Below are 11 point defects in crystals that contain iron. Their distance to the site's neighbours and change in volume per atom come from MEAM calculations run in LAMMPS.

\begin{tabular}{lrrrr}
\hline
crystal & crystal structure & defect & mean distance to neighbours (Å) & change in volume (\%) \\
\hline
MnFe3 & Cmmm & 25\% Co & 2.4800 & -0.87 \\
FeCo & CsCl type & Mn-doped, cell of 32 atoms & 2.4501 & -0.21 \\
MnFe2Co & P2/m & 12.5\% Ni & 2.4507 & -0.20 \\
Fe & R-3m & 5\% Co, +4.5\% biaxial strain in the (111) plane & 2.4900 & -0.13 \\
FeNi3 & Cu3Au type & Cr-doped, cell of 32 atoms & 2.4995 & -0.08 \\
Mn3Fe3Co2 & P-4m2 & 16.7\% Ni & 2.4529 & 0.02 \\
MnFeCo6 & Pmm2 & Ni-doped, cell of 32 atoms & 2.5169 & 0.09 \\
Fe2CoNi2 & Cm & 25\% Mn & 2.5314 & 0.17 \\
Mn2FeCo & P4mm & 25\% Ni & 2.4560 & 0.19 \\
Fe2Ni3 & R-3m & 16.7\% Mn & 2.5375 & 1.31 \\
FeNi6 & R-3m & 16.7\% Mn & 2.5438 & 1.77 \\
\hline
\end{tabular}

The change in volume per atom and the distance to the site's neighbours tend to go together. A larger change in volume per atom usually comes with a larger distance to the site's neighbours. This does not hold for Mn2FeCo with 25% Ni against Cr-doped FeNi3. With 0.19 % its change in volume per atom is larger than the -0.08 % of Cr-doped FeNi3, but its distance to the site's neighbours is smaller: 2.4560 Å compared with 2.4995 Å. Split by whether they contain nickel, the crystals give mean distances to the site's neighbours of 2.5280 Å (the 4 that do) and 2.4709 Å (the rest). Of the crystals in the table, FeNi6 with 16.7% Mn has the largest distance to the site's neighbours, 2.5438 Å, and Mn-doped FeCo the smallest, 2.4501 Å.